## Crystals that contain germanium and their calculated mean nearest-neighbour distance and density

Calculated values of mean nearest-neighbour distance and density are given below for 12 crystals that contain germanium. All were obtained with SevenNet-l3i5 using SevenNet.

| crystal | structure | mean nearest-neighbour distance (Å) | density (g/cm³) |
|---|---|---|---|
| Pt2Ge | I4/mmm | 2.590 | 14.7 |
| Zn3Pt3Ge2 | Pm | 2.563 | 11.9 |
| FeRhGe | P-62m | 2.512 | 8.9 |
| CrCoGe | P6_3/mmc | 2.429 | 8.2 |
| NiPdGe | P4/nmm | 2.418 | 9.5 |
| SiGe | R-3m | 2.392 | 3.8 |
| Ni3RuSi3Ge | R3 | 2.356 | 7.3 |
| Co2NiSiGe | P-6m2 | 2.336 | 7.5 |
| HfGeO3 | cubic perovskite | 2.214 | 7.3 |
| Hf4SiGeN8 | C2/m | 2.018 | 9.1 |
| Al2CdGeO6 | R3 | 1.920 | 5.6 |
| SiGe2CN4O2 | P1 | 1.588 | 4.0 |

The largest mean nearest-neighbour distance in the table is found for Pt2Ge (2.590 Å), the smallest for SiGe2CN4O2 (1.588 Å). Crystals with a higher density tend to have a larger mean nearest-neighbour distance as well. This tendency is not followed by Hf4SiGeN8 and SiGe. Although Hf4SiGeN8 has the higher density (9.1 g/cm³ against 3.8 g/cm³), its mean nearest-neighbour distance is smaller (2.018 Å against 2.392 Å).